# Calculated transverse speed of sound, Young's modulus and Poisson's ratio for crystals of space group C2/m

The table lists the transverse speed of sound, Young's modulus and Poisson's ratio of 17 crystals of space group C2/m, calculated with PET-OMAD-S in UPET. The mean atomic mass required no calculation. It was determined from the formula of each crystal.

```
crystal      transverse speed of sound (km/s)  mean atomic mass (u)  Young's modulus (GPa)  Poisson's ratio
AlCo2CuO4                                3.72                    34                 209.37            0.314
Si5Ge                                    4.10                    36                 122.01            0.258
Al3Cu                                    2.91                    36                  92.22            0.331
Na6ZnGe2                                 1.86                    39                  23.28            0.297
ScGa2Cu3O6                               3.08                    39                 144.81            0.343
ZrTiC2                                   5.07                    41                 375.51            0.224
ZrBe                                     3.02                    50                 123.54            0.287
ZrNb7N8                                  4.09                    53                 359.03            0.294
Zr6C5                                    4.41                    55                 302.47            0.185
HfMo5N6                                  4.29                    62                 471.49            0.257
TiTa2VC4                                 4.00                    64                 416.32            0.254
ZnIn                                     1.38                    90                  38.93            0.376
Ag2Mo3                                   2.15                   101                 136.86            0.392
InCuTe2                                  1.82                   108                  65.65            0.324
CdPb5S6                                  1.77                   112                  62.18            0.315
Ti2W3                                    2.09                   129                 164.27            0.366
Cu3Au4PdSn4                              1.50                   130                  75.48            0.383
```

The calculated transverse speed of sound was highest for ZrTiC2 (5.07 km/s) and lowest for ZnIn (1.38 km/s). A higher transverse speed of sound generally went together with a higher Young's modulus. Si5Ge was an exception when compared with Ti2W3. Its transverse speed of sound was higher, 4.10 km/s against 2.09 km/s, and yet its Young's modulus was lower, 122.01 GPa against 164.27 GPa. Averaged over the 3 crystals that contain carbon, the transverse speed of sound was 4.49 km/s. For the remaining crystals the mean was 2.70 km/s. The transverse speed of sound of Si5Ge (4.10 km/s) was close to that of ZrNb7N8 (4.09 km/s). Their Young's modulus, however, was clearly different, at 122.01 GPa and 359.03 GPa.